Calculated values: band gaps of crystals that contain oxygen

The table lists the band gaps of 16 crystals that contain oxygen, calculated with PBE in VASP. A relaxation with PBEsol preceded these calculations and supplied the crystal structures. The column for mean atomic mass reflects only the formula of each crystal, not any calculated property.

```
crystal      structure  mean atomic mass (u)  band gap (eV)
Ba2Cu3As2O2     I4/mmm                 71.90           0.00
BaSrHf2O6         Amm2                 67.79           2.89
LiRhO2            R-3m                 35.46           1.43
Mg2VBO6             R3                 20.64           2.93
TiO2          P4_2/nmc                 26.62           2.43
SrCaPb2O6       P4/mmm                 63.81           0.00
BaZrNbPbO6       F-43m                 62.47           0.00
ZrNb3O8           Pmm2                 41.49           0.00
ZrHfNb2O8         C222                 48.63           0.00
NbAlO4           P-4m2                 30.65           2.27
Ce2AlRuO6       P4/mmm                 50.43           0.00
Mg2ZrO4           Imma                 29.12           3.98
Sr2ZrSnO6         Amm2                 48.12           2.79
LaTaO4          Pmn2_1                 63.98           3.95
Sr2HfSnO6       P4/mmm                 56.84           2.82
Sr2TiMoO6         I4/m                 41.51           0.00
```

The table shows no clear relation between the band gap and the mean atomic mass. Although their band gap is almost equal (3.98 eV for Mg2ZrO4, 3.95 eV for LaTaO4), the two crystals differ markedly in mean atomic mass, with 29.12 u and 63.98 u.